### Selected films that contain ruthenium: calculated surface energy and mean nearest-neighbour distance

The table lists the surface energy and mean nearest-neighbour distance of 17 films that contain ruthenium, calculated with PET-OMAD-S in UPET.

```
crystal              crystal structure    film  surface energy (J/m²)  mean nearest-neighbour distance (Å)
Ru2P(010)                         Pnma   5.8 Å                    2.4                               2.3230
GaRu2P(001)                       P2_1   9.7 Å                    2.0                               2.3568
RuTeSe(100)                     Pmn2_1   5.9 Å                    1.2                               2.4242
Ru2SiGe(100)                      P2_1   4.8 Å                    2.0                               2.4255
LuRu2Si2(100)                   I4/mmm   4.2 Å                    2.2                               2.4459
RuSi(110)                    CsCl type   4.2 Å                    1.9                               2.4549
Ti3Ta3Cu2Ru4(10-10)              P-3m1   3.8 Å                    2.3                               2.4674
RhRu3(001)                        Cmcm   4.3 Å                    2.4                               2.5100
CuRu3(11-20)                     P-6m2   6.8 Å                    3.1                               2.5157
LiGa2Ru(110)                   Heusler  10.7 Å                    1.1                               2.5352
RuRe(11-20)                       R-3m   5.4 Å                    3.2                               2.5541
RhRu(100)                           C2   9.1 Å                    3.0                               2.5720
TiRu2Sn(110)                   Heusler   8.8 Å                    2.2                               2.5749
IrRu(10-10)                      P-3m1   4.7 Å                    2.9                               2.5766
RuMo(11-20)                    WC type   9.6 Å                    2.9                               2.5968
Al4RuMo(100)                      Cmmm   4.5 Å                    1.9                               2.6048
Li2RuSb2(010)                     Cmcm  14.0 Å                    0.2                               2.7207
```

No clear relation between surface energy and mean nearest-neighbour distance appears in this table. No crystal in the table exceeds RuRe(11-20) in surface energy (3.2 J/m²), and none falls below Li2RuSb2(010) (0.2 J/m²).